**Single layers: mean nearest-neighbour distance and energy above the bulk**

The table below lists the mean nearest-neighbour distance and energy above the bulk of 9 single layers, calculated with PBE+D3(BJ) in VASP 6.6.1.

```
crystal     mean nearest-neighbour distance (Å)  energy above the bulk (J/m²)
Sn2SeS3                                    2.61                          0.33
WMoSe4                                     2.53                          0.56
GaIn3Se3S                                  2.54                          0.30
GaSbTe3                                    2.89                          0.50
ScInSe3                                    2.59                          0.43
GaTlTeS                                    2.60                          0.33
Hf3TaSe7S                                  2.59                          0.47
GeSnSb4Se8                                 2.77                          0.44
ZrHf2SeS5                                  2.55                          0.40
```

Knowing the energy above the bulk of a crystal in this table tells you little about its mean nearest-neighbour distance. GaSbTe3 has the largest mean nearest-neighbour distance in the table, at 2.89 Å, and WMoSe4 the smallest, at 2.53 Å.